Mean nearest-neighbour distance and density of states near the Fermi level of films that contain gallium

For 14 films that contain gallium I calculated the mean nearest-neighbour distance and density of states near the Fermi level with PBE, using SIESTA 5.4.2. The results are in the table below.

```
crystal            crystal structure                     film  mean nearest-neighbour distance (Å)  DOS within 0.2 eV of the Fermi level (states/eV per atom)
LaGa2(11-20)                  P6/mmm                   10.7 Å                               2.8096                                                       0.89
GaSe(11-20)                NiAs type                   13.4 Å                               2.7266                                                       0.21
TiGa3(100)                         –   8 Å, Ga at the surface                               2.7219                                                       0.73
Ti2Al3Ga3(100)                     –   8 Å, Al at the surface                               2.7053                                                       0.73
BaGaCu2(11-20)                  R-3m                    6.5 Å                               2.6939                                                       0.72
Ti2Ga3Si3(100)                     –   8 Å, Si at the surface                               2.6340                                                       0.47
Ga2Pt2Ge(0001)                     –  10 Å, Ge at the surface                               2.6196                                                       0.52
Ga2InPt2(0001)                     –  10 Å, In at the surface                               2.6161                                                       0.44
GaCuAuSn(10-10)                    –   7 Å, Ga at the surface                               2.6022                                                       0.33
Ga2Fe3Co5(110)                     –  10 Å, Ga at the surface                               2.4199                                                       0.53
Ga3Sb2N(110)                       –   13 Å, N at the surface                               2.3765                                                       0.37
Ta6Ga2InC3(10-10)                  –   8 Å, In at the surface                               2.3260                                                       0.54
Ta2GaC(10-10)                      –   8 Å, Ga at the surface                               2.2945                                                       0.57
LiTa6Ga2C3(10-10)                  –   8 Å, Li at the surface                               2.2846                                                       0.53
```

Of all entries, LaGa2(11-20) has the highest density of states near the Fermi level, at 0.89 states/eV per atom, and GaSe(11-20) has the lowest, at 0.21 states/eV per atom. I see no clear relation between mean nearest-neighbour distance and density of states near the Fermi level in this table. GaSe(11-20) and TiGa3(100) have nearly the same mean nearest-neighbour distance (2.7266 Å and 2.7219 Å), but clearly different densities of states near the Fermi level (0.21 states/eV per atom and 0.73 states/eV per atom).